### Calculated volume per atom and band gap of crystals that contain scandium

We report calculated volume per atom and band gap for 9 crystals that contain scandium. Calculations used r2SCAN in VASP 6.6.1.

| crystal | structure | volume per atom (Å³) | band gap (eV) |
|---|---|---|---|
| ScAlO3 | R-3 | 10.1 | 5.005 |
| YScNb2O8 | P2 | 12.0 | 4.033 |
| Sc3Al3Ga2N8 | Cmm2 | 12.1 | 3.085 |
| LaSc6GaN8 | C2/m | 12.2 | 0.000 |
| YScO3 | P3m1 | 12.4 | 4.110 |
| Sc3Al2InN6 | Amm2 | 12.5 | 1.817 |
| ScCu2 | I4/mmm | 14.9 | 0.000 |
| ScPt3B | Pm-3m | 15.2 | 0.000 |
| KScAg4O4 | I-4m2 | 15.5 | 1.403 |

The data show a general trend of band gap falling with increasing volume per atom. Compared with Sc3Al3Ga2N8, YScO3 has a larger volume per atom (12.4 Å³ against 12.1 Å³), while its band gap is larger (4.110 eV against 3.085 eV).

For LaSc6GaN8 and YScO3, volume per atom agrees closely (12.2 Å³ against 12.4 Å³), but band gap does not (0.000 eV against 4.110 eV). Crystals that contain oxygen (4 in total) show a mean band gap of 3.638 eV, compared with 0.980 eV for the others. Whether each of these crystals can be made is not addressed by calculations of this kind, and some exist only in computation.